Computed elastic constant C44, transverse speed of sound and maximum zone-centre phonon frequency without LO shift across crystals of two elements

Below are 13 crystals of two elements with their elastic constant C44, transverse speed of sound and maximum zone-centre phonon frequency without LO shift, as calculated using the unnamed code with r2SCAN.

```
crystal	structure	C44 (GPa)	transverse speed of sound (km/s)	max. phonon at Γ, no LO shift (cm⁻¹)
CO2	P4_12_12	208.5	6.769	1264.8
AlP	wurtzite	41.1	4.628	438.4
WO3	P6/mmm	64.8	4.366	987.7
ScN	zinc blende	75.5	3.769	499.8
NiW	P4/mmm	164.7	2.631	223.6
GeO2	P3_121	34.6	2.528	944.0
TiH2	I4/mmm	19.8	2.498	1411.6
ScAg	CsCl type	47.7	2.288	164.2
KCl	rock salt	6.5	2.288	144.9
ZnTe	R3m	21.0	2.109	198.3
CuIr2	I4/mcm	78.0	1.805	454.0
NaIn2	P6_3/mmc	10.2	1.754	158.8
InSn	NiAs type	12.8	1.270	122.6
```

Crystals with a higher transverse speed of sound mostly have a higher maximum zone-centre phonon frequency without LO shift as well, though not in every case. One exception: AlP has the higher transverse speed of sound (4.628 km/s against 2.498 km/s for TiH2), yet its maximum zone-centre phonon frequency without LO shift (438.4 cm⁻¹) is lower than that of TiH2 (1411.6 cm⁻¹).